## A table of films with (100) faces and their surface energy and density of states near the Fermi level

The table lists 11 films with (100) faces. For each one it gives the surface energy and density of states near the Fermi level. All values were calculated with PBE in CP2K.

```
crystal,crystal structure,film,surface energy (J/m²),DOS within 0.2 eV of the Fermi level (states/eV per atom)
LaNiBN(100),P4/nmm,7.5 Å,1.5,0.50
RuWO4(100),Cmmm,13.6 Å,1.3,0.61
HfNi2Si2(100),I4/mmm,7.5 Å,2.3,0.84
MoSiGe(100),I4mm,6.6 Å,2.3,0.75
NiPdGe(100),P4/nmm,7.3 Å,1.5,0.47
HfIrSi2(100),Pmn2_1,8.1 Å,1.5,0.43
La2AlPtSi2(100),Imm2,6.4 Å,1.3,0.79
SrNi2Ge2(100),I4/mmm,8.4 Å,1.0,0.59
WSiGe(100),I4mm,8.2 Å,2.3,0.55
PtSi(100),Pnma,8.5 Å,1.5,0.36
CoNi2Si6(100),I4/mmm,5.7 Å,1.5,0.54
```

Knowing the density of states near the Fermi level of a crystal in this table tells you little about its surface energy. The density of states near the Fermi level ranges from 0.36 states/eV per atom for PtSi(100) up to 0.84 states/eV per atom for HfNi2Si2(100). Similar density of states near the Fermi level does not mean similar surface energy. WSiGe(100) and CoNi2Si6(100) show this, with a density of states near the Fermi level of 0.55 states/eV per atom and 0.54 states/eV per atom but a surface energy of 2.3 J/m² and 1.5 J/m².